Crystals that contain nitrogen: band gaps

This table holds band gaps for 17 crystals that contain nitrogen. The values come from HSE06 calculations in VASP 6.6.1. Crystal structures come from a prior relaxation with r2SCAN. The mean atomic mass is not a calculated result but follows from the formula.

\begin{tabular}{lrrr}
\hline
crystal & structure & band gap (eV) & mean atomic mass (u) \\
\hline
Ga3B2P4N & R3m & 0.5 & 36.9 \\
Ba3BiN & Pm-3m & 0.6 & 127.0 \\
GaAl3N4 & P3m1 & 4.7 & 25.8 \\
B2AsN & P-4m2 & 0.8 & 27.6 \\
ScAl3N4 & Pm-3m & 3.4 & 22.7 \\
TiN & P6\_3/mmc & 0.0 & 30.9 \\
Sc4InN5 & I4/m & 2.0 & 36.5 \\
Sc2GaInN4 & C2/m & 2.9 & 41.3 \\
Zr3N4 & I-43d & 1.6 & 47.1 \\
ScGaN2 & Pmmn & 2.7 & 35.7 \\
Sc6AlInN8 & Pmm2 & 1.5 & 32.7 \\
Al8SiCS2N4 & Amm2 & 0.0 & 23.5 \\
Y2Sc5InN8 & Cmmm & 1.5 & 39.3 \\
Zr2Ti2C3N & R-3m & 0.0 & 41.0 \\
ScAl5N6 & P-4m2 & 3.8 & 22.0 \\
Sc3AlIn2N6 & C2/m & 2.5 & 39.6 \\
Al2PN & P3m1 & 0.3 & 24.7 \\
\hline
\end{tabular}

The band gap averages 2.5 eV over the 8 crystals that contain scandium and 0.9 eV over all others. Band gap and mean atomic mass show no clear relation in this table.